A comparison of density and density of states near the Fermi level among crystals of space group P4/mmm

The table below lists the density and density of states near the Fermi level of 15 crystals of space group P4/mmm, calculated with PBEsol+U in VASP 6.6.1. Unlike the other columns, the mean atomic mass comes from the formula alone, not from the calculations.

| crystal | density (g/cm³) | mean atomic mass (u) | DOS within 0.2 eV of the Fermi level (states/eV per atom) |
|---|---|---|---|
| AlIrBi2O6 | 10.5 | 73.32 | 0.27 |
| AlRuBi2O6 | 9.4 | 64.20 | 0.37 |
| SrHf3O6 | 8.9 | 71.91 | 0.50 |
| TiAlBi2O6 | 8.5 | 58.88 | 0.27 |
| Ti2Pb2O5 | 8.0 | 65.57 | 0.16 |
| ZnCdO2 | 7.7 | 52.45 | 0.11 |
| Cd2TeS | 6.8 | 96.12 | 0.22 |
| CuScO2 | 5.8 | 35.12 | 0.27 |
| SrZr3O6 | 5.5 | 45.73 | 0.54 |
| Sr2ScVO6 | 4.9 | 36.71 | 0.11 |
| Sr2Ti2O5 | 4.9 | 39.00 | 0.19 |
| MoSeO2 | 4.8 | 51.73 | 0.14 |
| TeSeO2 | 4.8 | 59.64 | 0.77 |
| MoSeO6 | 4.4 | 33.86 | 0.45 |
| Ca2Ti2O5 | 3.8 | 28.43 | 0.15 |

Although the mean atomic mass of TiAlBi2O6 (58.88 u) is close to that of TeSeO2 (59.64 u), their density of states near the Fermi level differs clearly, at 0.27 states/eV per atom and 0.77 states/eV per atom. Across the table, the density of states near the Fermi level does not follow the mean atomic mass in any obvious way. The 3 crystals that contain selenium have a mean density of states near the Fermi level of 0.45 states/eV per atom, compared with 0.26 states/eV per atom for the rest.